The following table collects density and mean nearest-neighbour distance for 12 crystals of space group Cmmm. These are calculated values, obtained with SevenNet-l3i5 using SevenNet. Unlike the other columns, the mean atomic mass does not come from the calculations but from the formula of each crystal.

```
crystal,density (g/cm³),mean nearest-neighbour distance (Å),mean atomic mass (u)
GeSn3O8,6.49,1.996,46.4
ZrHfSi2O8,5.98,1.864,37.8
CrIrO4,7.94,1.968,51.4
NbRe3,17.28,2.662,162.9
NiCu,9.01,2.451,61.1
AlFe2B2,5.76,2.012,32.1
TaV2MoO8,6.13,1.983,42.2
Zr2TiSiO8,4.74,1.905,32.2
Hf2SiGeO8,7.53,1.884,48.8
Ba3Zr2SnO9,6.26,2.277,57.1
Al2CoNiRu2,8.22,2.516,62.3
TiV3O8,4.37,1.927,27.4
```

If we compare the mean atomic mass with the mean nearest-neighbour distance, we see a general tendency for a higher mean atomic mass to come with a larger mean nearest-neighbour distance. The tendency is not without exceptions. Compare Hf2SiGeO8 with AlFe2B2: the mean atomic mass of Hf2SiGeO8, 48.8 u, is higher than the 32.1 u of AlFe2B2, and yet the mean nearest-neighbour distance of Hf2SiGeO8, 1.884 Å, is smaller than that of AlFe2B2, 2.012 Å.

These results do not establish that each crystal can be made. A few of them exist only as entries on paper.